**Calculated density and bulk modulus of crystals of space group R3m that contain selenium**

Listed: 13 crystals of space group R3m that contain selenium, with their density and bulk modulus from rev-vdW-DF2 calculations in CP2K.

```
crystal    density (g/cm³)  bulk modulus (GPa)
In2TeSe                5.4                24.5
InSe                   5.3                26.2
GePbSe2                6.3                26.9
Al2TeSe                3.8                29.1
GeSnTeSe               5.7                35.2
GeSb2Se4               5.6                38.5
Hg2TeSe                7.5                39.2
GeSe                   5.3                39.4
ScSbTeSe2              5.5                39.6
Ge4Se3S                5.0                40.5
Ge4SeS3                4.4                42.0
ZnCd3Se3S              5.2                51.8
WSeS                   8.4                56.8
```

In this table, bulk modulus and density show no clear relation. Average bulk modulus of the 4 crystals that contain sulfur: 47.8 GPa. Of the others: 33.2 GPa.

Whether each of these crystals can actually be made is not established by the calculations, and some are known only on paper.